**Computed elastic constant C33, bulk modulus and lattice parameter c for a set of crystals with the wurtzite structure**

The table below lists the elastic constant C33, bulk modulus and lattice parameter c of 9 crystals with the wurtzite structure, all calculated with SevenNet-l3i5+D3(BJ) in SevenNet.

| crystal | C33 (GPa) | bulk modulus (GPa) | c (Å) |
|---|---|---|---|
| SiC | 469 | 223 | 5.04 |
| ZnO | 199 | 138 | 5.27 |
| ZnS | 136 | 75 | 6.24 |
| AlAs | 136 | 73 | 6.56 |
| GaAs | 124 | 63 | 6.58 |
| CdS | 89 | 58 | 6.79 |
| InAs | 87 | 54 | 7.05 |
| CdSe | 77 | 49 | 7.09 |
| CdTe | 67 | 41 | 7.57 |

In this set, no crystal exceeds SiC in elastic constant C33 (469 GPa), and none falls below CdTe (67 GPa). Crystals with a higher bulk modulus mostly show a higher elastic constant C33 too, even if a few do not follow this pattern.